# A table of maximum shift of a host atom, defect formation energy and outward shift of the neighbours for point defects in crystals that contain barium

All the values in the table below come from calculations, not measurements: PBE in the unnamed plane-wave code was used to work out the maximum shift of a host atom, defect formation energy and outward shift of the neighbours of 16 point defects in crystals that contain barium.

| crystal | crystal structure | defect | max. shift of a host atom (Å) | defect formation energy (eV) | mean outward shift of neighbours (Å) |
|---|---|---|---|---|---|
| BaSrRu2O6 | Imm2 | O vacancy (site 1 of 3), cell of 29 atoms | 0.390 | 3.33 | -0.023 |
| Ba3Zr2O7 | I4/mmm | O vacancy (site 3 of 3), cell of 23 atoms | 0.107 | 6.03 | 0.107 |
| Ba3HfTi2O9 | Pmm2 | O vacancy (site 3 of 6), cell of 29 atoms | 0.312 | 5.48 | 0.312 |
| Ba3P4 | Fdd2 | Ba vacancy (site 2 of 2), cell of 27 atoms | 0.212 | 1.54 | 0.040 |
| Ba2ZrNbO6 | P4/mmm | Ba vacancy, cell of 29 atoms | 0.145 | 2.56 | 0.075 |
| Ba2PdO3 | Immm | O vacancy (next to 2 Pd), cell of 29 atoms | 0.187 | 2.72 | -0.187 |
| Ba2TiPbO6 | P4mm | O vacancy (6-fold site), cell of 39 atoms | 0.361 | 1.79 | -0.123 |
| Ba2CoH6O6 | P2_1/c | H vacancy (site 1 of 3), cell of 29 atoms | 0.385 | 0.89 | 0.303 |
| Ba2SrTi3O9 | Pmm2 | O vacancy (site 1 of 6), cell of 29 atoms | 0.241 | 5.36 | 0.108 |
| BaSi2 | CdI2 type | Si vacancy, cell of 53 atoms | 0.307 | 0.82 | -0.208 |
| Ba3HfPb2O9 | P4/mmm | Pb vacancy, cell of 29 atoms | 0.249 | 7.51 | 0.072 |
| BaCuRuAs2 | I-4m2 | Ru vacancy, cell of 24 atoms | 0.073 | 0.29 | 0.041 |
| BaSrNb2O6 | P4/mmm | Nb vacancy, cell of 29 atoms | 0.443 | 2.35 | 0.211 |
| Ba3Ti2TaO9 | P-3m1 | Ba vacancy (site 1 of 2), cell of 29 atoms | 0.248 | 3.57 | 0.028 |
| BaSrHfTiO6 | F-43m | Ba vacancy, cell of 39 atoms | 0.064 | 8.31 | 0.062 |
| BaSrPt2Sb6 | Amm2 | Pt vacancy (site 1 of 2), cell of 29 atoms | 0.186 | 1.03 | 0.004 |

The largest maximum shift of a host atom in this table is that of the Nb vacancy in BaSrNb2O6, 0.443 Å, while the smallest is that of the Ba vacancy in BaSrHfTiO6, 0.064 Å. For these crystals, the defect formation energy and the maximum shift of a host atom do not appear to be related in any clear way.

Each defect is neutral, and its energy is given for atoms exchanged with the pure elements.